Table of minimum direct gaps for crystals that contain scandium

Below are 14 crystals that contain scandium with their minimum direct gaps. The values come from calculations with rSCAN, run in GPAW 26.7.0. The crystal structures were relaxed beforehand with a different method, PBEsol. The mean atomic mass is not a calculated result. It follows from the formula.

```
crystal,structure,minimum direct gap (eV),mean atomic mass (u)
YSc4GaN6,P4mm,0.42,35
ScAl2InSe6,R3,1.81,69
ScInN2,P-4m2,2.35,47
LaScAlInO6,I-4,2.44,42
Sc2GaInO6,P-3m1,2.68,37
ScGaN2,R3m,2.83,36
ScGa2InO6,P-3m1,2.88,40
ScGaIn2O6,R3,3.23,44
KScHf2O6,I-42m,3.69,54
Sc3InO6,Cm,4.38,35
Sc2O3,P-3m1,4.43,28
ScAl2InO6,R3,4.50,31
ScGaO3,R3c,4.60,33
YScSi2O7,C2,5.52,27
```

The minimum direct gap and the mean atomic mass tend to move in opposite directions. A larger minimum direct gap mostly goes with a lower mean atomic mass. The tendency does not hold for KScHf2O6 and YSc4GaN6. The minimum direct gap of KScHf2O6 is larger (3.69 eV, against 0.42 eV for YSc4GaN6). Its mean atomic mass is higher (54 u, against 35 u).

The largest value of the minimum direct gap is 5.52 eV, for YScSi2O7. The smallest is 0.42 eV, for YSc4GaN6. Split the table into the 10 crystals that contain oxygen and the rest. The mean minimum direct gap is 3.83 eV for the first group and 1.85 eV for the second.